**Properties of crystals that contain rhodium: c-axis product of resistivity and mean free path, mean nearest-neighbour distance and Drude plasma energy**

For 11 crystals that contain rhodium, the c-axis product of resistivity and mean free path, mean nearest-neighbour distance and Drude plasma energy were calculated with PBEsol, using VASP, and are collected in the table. The mean atomic mass is derived from the chemical formula rather than from the calculations.

```
crystal    structure  c-axis product of resistivity and mean free path (×10⁻¹⁶ Ω m²)  mean nearest-neighbour distance (Å)  Drude plasma energy (eV)  mean atomic mass (u)
LaRh2Ge2      I4/mmm                                                            10.1                               2.6062                     3.978                  98.0
Hf2Al3Rh        R-3m                                                             9.8                               2.7047                     3.782                  90.1
Al3Ni2Rh      P4/mmm                                                             9.9                               2.5019                     5.788                  50.2
AgRh2Ru         P3m1                                                             9.9                               2.6348                     5.834                 103.7
AgRh          P4/mmm                                                             7.9                               2.6857                     6.516                 105.4
BaRh2As2      I4/mmm                                                            14.5                               2.6248                     4.144                  98.6
PdRh           P-3m1                                                             7.3                               2.6731                     6.926                 104.7
Al3NiPtRh       P3m1                                                             8.4                               2.5282                     6.200                  72.9
Cu2Rh      CdI2 type                                                             7.9                               2.5359                     6.647                  76.7
Al3AgPtRh       P4mm                                                            22.5                               2.6202                     5.261                  81.1
SrRhAs      P6_3/mmc                                                            46.9                               2.6998                     4.900                  88.5
```

The mean nearest-neighbour distance is largest for Hf2Al3Rh and smallest for Al3Ni2Rh, with values of 2.7047 Å and 2.5019 Å respectively. Crystals with a larger mean nearest-neighbour distance mostly have a higher mean atomic mass as well. One exception is given by Hf2Al3Rh and AgRh2Ru, with values of mean nearest-neighbour distance of 2.7047 Å and 2.6348 Å and values of mean atomic mass of 90.1 u and 103.7 u. Here the crystal with the larger mean nearest-neighbour distance, Hf2Al3Rh, has the lower mean atomic mass.